## Table of maximum shift of a host atom and defect formation energy for point defects in crystals that contain phosphorus

The table lists the maximum shift of a host atom and defect formation energy of 13 point defects in crystals that contain phosphorus, calculated with PBE in GPAW 26.7.0.

| crystal | crystal structure | defect | max. shift of a host atom (Å) | defect formation energy (eV) |
|---|---|---|---|---|
| B2PN | P3m1 | P-on-B antisite (4-fold site), cell of 36 atoms | 0.2 | 5.398 |
| Al8As5P3 | Cm | Al vacancy (site 5 of 8), cell of 31 atoms | 0.2 | 4.537 |
| Al2PN | R3m | P interstitial, cell of 29 atoms | 1.1 | 1.926 |
| Al4AsP3 | Cm | As interstitial, cell of 49 atoms | 1.0 | 3.475 |
| AlP | zinc blende | Li interstitial, cell of 55 atoms | 0.1 | 0.294 |
| AlIn2P3 | P3m1 | P vacancy (next to 3 Al and 1 In), cell of 23 atoms | 0.7 | 3.409 |
| K4ZnP2 | R-3m | P vacancy, cell of 27 atoms | 0.4 | 2.567 |
| Al2In4AsP5 | Pm | P vacancy (site 4 of 5), cell of 23 atoms | 0.5 | 2.811 |
| MgGeP2 | I-42d | Mg vacancy, cell of 31 atoms | 0.1 | 3.725 |
| BP | wurtzite | P vacancy, cell of 35 atoms | 0.2 | 5.627 |
| Sc2PBr3 | P4/mmm | Br vacancy (4-fold site), cell of 23 atoms | 0.1 | 3.607 |
| CuP2 | P2_1/c | P-on-Cu antisite, cell of 24 atoms | 0.3 | 2.098 |
| TaNbP2 | Imm2 | Nb-on-Ta antisite, −2% biaxial strain in the (001) plane, cell of 36 atoms | 0.0 | -0.167 |

The data give no sign of a clear connection between defect formation energy and maximum shift of a host atom. Of all entries, the P vacancy in BP has the highest defect formation energy, 5.627 eV, and the Nb-on-Ta antisite in TaNbP2 the lowest, -0.167 eV. Each defect is neutral, and its energy is defined by exchange of atoms with the pure elements.